**Electron affinity, ionisation energy and band gap for a set of single layers**

For 6 single layers I computed the electron affinity, ionisation energy and band gap with PW91 in PySCF 2.15.1, and the results are collected in the table below. The crystal structures were relaxed beforehand with PBE.

\begin{tabular}{lrrr}
\hline
crystal & electron affinity (eV) & ionisation energy (eV) & band gap (eV) \\
\hline
MoS2 & 4.243 & 5.8 & 1.591 \\
Ga2NCl & 3.614 & 5.7 & 2.122 \\
In2NCl & 4.737 & 5.6 & 0.892 \\
Al2NCl & 2.848 & 5.4 & 2.517 \\
MoSe2 & 3.842 & 5.3 & 1.467 \\
MoTe2 & 3.867 & 4.9 & 1.060 \\
\hline
\end{tabular}

The band gap spans from 0.892 eV for In2NCl up to 2.517 eV for Al2NCl. There is a general tendency for the band gap to be smaller where the electron affinity is larger, with some exceptions. This does not hold for MoS2 and MoSe2: the electron affinity of MoS2 is larger (4.243 eV compared with 3.842 eV), but its band gap is larger, 1.591 eV against 1.467 eV.